The values of work function and density of states near the Fermi level in the table come from r2SCAN+rVV10 calculations in VASP on 17 films with (010) faces. A relaxation with PBE precedes these calculations and fixes the structures.

| crystal | crystal structure | film | work function (eV) | DOS within 0.2 eV of the Fermi level (states/eV per atom) |
|---|---|---|---|---|
| Cu2GeSe3(010) | Imm2 | 5.9 Å | 5.0 | 0.20 |
| TaW2CN2(010) | Amm2 | 17.6 Å | 4.8 | 0.30 |
| ZrHfH4(010) | C2/m | 5.3 Å | 2.8 | 0.32 |
| ZrP2(010) | Pnma | 3.5 Å | 4.6 | 0.33 |
| ZrTi5N6(010) | C2/m | 13.7 Å | 3.2 | 0.41 |
| W3Si5Ge(010) | Fmm2 | 13.8 Å | 4.4 | 0.43 |
| WSiGe(010) | Cmcm | 12.1 Å | 4.5 | 0.43 |
| TiAl2(010) | – | 12 Å, Al at the surface | 4.4 | 0.44 |
| Hf2TiN3(010) | Immm | 8.9 Å | 2.2 | 0.49 |
| VW3Si8(010) | Immm | 11.8 Å | 4.6 | 0.50 |
| CuSe2(010) | Pnnm | 15.6 Å | 5.3 | 0.55 |
| Hf4CN(010) | Cmmm | 15.2 Å | 3.6 | 0.56 |
| TiIrSi2(010) | Pmc2_1 | 4.7 Å | 4.9 | 0.63 |
| TiAlAs(010) | Fdd2 | 4.4 Å | 4.0 | 0.67 |
| NbWMo(010) | – | 9 Å, Mo at the surface | 4.7 | 0.79 |
| Fe3Co2Ni(010) | Cmmm | 5.8 Å | 4.9 | 0.80 |
| V3Ga(010) | Cmmm | 8.3 Å | 4.7 | 0.93 |

V3Ga(010) shows the highest density of states near the Fermi level in the table (0.93 states/eV per atom), while Cu2GeSe3(010) shows the lowest (0.20 states/eV per atom). Across the table, the density of states near the Fermi level gives no clear guide to the work function. The mean density of states near the Fermi level reaches 0.35 states/eV per atom among the 3 crystals that contain germanium and 0.55 states/eV per atom among the rest.